## Crystals of space group Cm, with calculated maximum zone-centre phonon frequency without LO shift, volume per atom and formation energy

The table below gives maximum zone-centre phonon frequency without LO shift, volume per atom and formation energy for 13 crystals of space group Cm, calculated with MACE-MPA-0 using MACE.

```
crystal        max. phonon at Γ, no LO shift (cm⁻¹)  volume per atom (Å³)  formation energy (eV/atom)
HfGa4Si2GeO14                                  1030                11.808                       −2.40
In2GeSnO7                                       844                14.332                       −1.73
MoSi3C4                                         788                11.050                        0.01
Al3Ga3PN5                                       708                12.652                       −0.77
AlBi3O6                                         615                15.013                       −1.68
ZrHf2Ti3N6                                      609                10.888                       −1.76
TaNb2VC2                                        582                13.287                       −0.52
MgZn2CuO4                                       514                12.249                       −1.59
GaInBSb3                                        429                27.270                        0.18
Ir4SiGe3                                        406                16.036                       −0.29
Al5InAs3P3                                      390                22.806                       −0.48
AlGa7As7P                                       335                23.322                       −0.38
VFe5Ge2Sn2                                      215                15.047                       −0.04
```

Of the crystals listed, HfGa4Si2GeO14 has the highest maximum zone-centre phonon frequency without LO shift (1030 cm⁻¹) and VFe5Ge2Sn2 the lowest (215 cm⁻¹). As a rule, the volume per atom is smaller where the maximum zone-centre phonon frequency without LO shift is higher. This is a tendency, not a strict law. Compare In2GeSnO7 with ZrHf2Ti3N6. Although In2GeSnO7 has the higher maximum zone-centre phonon frequency without LO shift (844 cm⁻¹, against 609 cm⁻¹), its volume per atom of 14.332 Å³ is larger than the 10.888 Å³ of ZrHf2Ti3N6. If you separate the 4 crystals that contain oxygen from the others, their mean maximum zone-centre phonon frequency without LO shift is 751 cm⁻¹, against 496 cm⁻¹ for the remainder. Some of the crystals listed exist only on paper. Calculations like these do not show which of them can be made.